Calculated formation energy and mean nearest-neighbour distance of crystals of space group Cm

Listed here are the formation energy and mean nearest-neighbour distance of 6 crystals of space group Cm. Each value was computed with PBE in CP2K.

| crystal | formation energy (eV/atom) | mean nearest-neighbour distance (Å) |
|---|---|---|
| MgZn2O3 | -1.78 | 2.00 |
| YSc3AlN5 | -1.68 | 2.18 |
| Al6SbAs3P2 | -0.47 | 2.45 |
| Ir3TeSe5 | -0.26 | 2.52 |
| Al3Ga2Sb3As2 | -0.26 | 2.57 |
| Al5CoCu | -0.13 | 2.55 |

- A larger mean nearest-neighbour distance goes with a higher formation energy in most cases here.
- This does not hold for Al3Ga2Sb3As2 and Al5CoCu. Al3Ga2Sb3As2 has the larger mean nearest-neighbour distance of the two, 2.57 Å against 2.55 Å. Its formation energy of -0.26 eV/atom is lower than the -0.13 eV/atom of Al5CoCu.
- The mean nearest-neighbour distance ranges from 2.00 Å for MgZn2O3 to 2.57 Å for Al3Ga2Sb3As2.